For 9 crystals that contain gallium, I ran LDA calculations in CP2K and collected the band gap, formation energy and volume per atom in the table below.

```
crystal,band gap (eV),formation energy (eV/atom),volume per atom (Å³)
Al2GaInO6 (P-6m2),2.020,-2.285,10.723
ScGaCu2O4 (P-3m1),1.059,-2.063,11.488
Al4GaAs5 (R3m),1.305,-0.466,22.302
Ga3InAsN3 (P3m1),0.000,-0.301,14.628
Ga5In3As8 (Cm),0.000,-0.268,24.165
Al2GaB3P6 (P3m1),0.272,-0.230,15.384
Mg4GaSb (R-3m),0.000,-0.220,23.779
Al2Ga2Sb3P (Amm2),0.000,-0.206,25.897
GaSn11 (Cm),0.000,0.069,25.365
```

Al2Ga2Sb3P has the largest volume per atom in the table at 25.897 Å³, and Al2GaInO6 the smallest volume per atom at 10.723 Å³. There is a tendency for the volume per atom to be larger where the formation energy is higher. Ga3InAsN3 and Al4GaAs5 go against this: the formation energy of Ga3InAsN3 is higher (-0.301 eV/atom against -0.466 eV/atom), yet its volume per atom is smaller (14.628 Å³ against 22.302 Å³). Expect slightly high densities here, since LDA usually gives volumes slightly smaller than measured.